This exercise uses 6 crystals of space group Immm that contain rhodium. Their lattice parameter b, Drude plasma energy, product of resistivity and mean free path and Fermi velocity come from calculations with PBEsol in the unnamed plane-wave code.

| crystal | b (Å) | Drude plasma energy (eV) | resistivity × mean free path (×10⁻¹⁶ Ω m²) | mean Fermi velocity (×10⁵ m/s) |
|---|---|---|---|---|
| Cu2Rh | 3.62 | 5.58 | 7.313 | 3.1 |
| NiRh2 | 3.64 | 6.04 | 4.904 | 2.7 |
| PdRh2 | 3.79 | 6.88 | 4.362 | 3.2 |
| Rh2Ru | 3.77 | 7.71 | 5.187 | 5.0 |
| Rh2Ir | 3.80 | 8.46 | 4.337 | 5.0 |
| PtRh2 | 3.82 | 8.91 | 3.406 | 4.1 |

PtRh2 has the largest lattice parameter b in the table, 3.82 Å. The smallest lattice parameter b belongs to Cu2Rh, with 3.62 Å. There is a trend. A higher Drude plasma energy tends to go with a larger lattice parameter b. Rh2Ru has a higher Drude plasma energy than PdRh2 (7.71 eV against 6.88 eV). Yet its lattice parameter b is smaller: 3.77 Å against 3.79 Å. The series NiRh2 3.64 Å, PdRh2 3.79 Å, PtRh2 3.82 Å changes one element down a group. The lattice parameter b increases at each step.